### Minimum direct gap, electron affinity and ionisation energy in a set of films that contain mercury

Using VASP at the LAK level, I obtained the minimum direct gap, electron affinity and ionisation energy for 11 films that contain mercury, as tabulated below. Before these calculations, I relaxed the crystal structures with a different method, PBEsol.

```
crystal	crystal structure	film	minimum direct gap (eV)	electron affinity (eV)	ionisation energy (eV)
Hg2TeSe(110)	–	9 Å, Te at the surface	0.770	4.08	4.847
HgCdTe2(11-20)	R3m	9.2 Å	1.278	3.92	5.199
Cd2Hg3Te4Se(100)	Imm2	9.1 Å	1.210	4.03	5.245
HgGeSe2(100)	Pmn2_1	9.8 Å	0.771	5.03	5.478
HgSe(110)	–	9 Å, Se at the surface	0.870	4.62	5.485
CdHgTeSe(11-20)	–	9 Å, Se at the surface	1.062	4.47	5.534
ZnHg4Se5(11-20)	R3m	4.3 Å	1.586	3.99	5.578
CdHgTeS(11-20)	–	9 Å, S at the surface	0.904	4.72	5.623
Hg2SeS(110)	–	9 Å, S at the surface	0.889	4.85	5.738
CdHgS2(11-20)	R3m	8.3 Å	1.645	4.46	6.103
Zn3HgS4(010)	Cm	3.9 Å	2.997	3.44	6.436
```

The electron affinity ranges from 3.44 eV for Zn3HgS4(010) to 5.03 eV for HgGeSe2(100). As a rule, though not without exceptions, the crystals with a larger electron affinity are those whose minimum direct gap is smaller. Compare CdHgTeS(11-20) and Hg2TeSe(110). The electron affinity of CdHgTeS(11-20) is larger (4.72 eV against 4.08 eV), but its minimum direct gap is larger (0.904 eV against 0.770 eV), contrary to the tendency. Likewise, the electron affinity of CdHgS2(11-20) (4.46 eV) is larger than that of HgCdTe2(11-20) (3.92 eV), while the minimum direct gap of CdHgS2(11-20) (1.645 eV) is larger than that of HgCdTe2(11-20) (1.278 eV).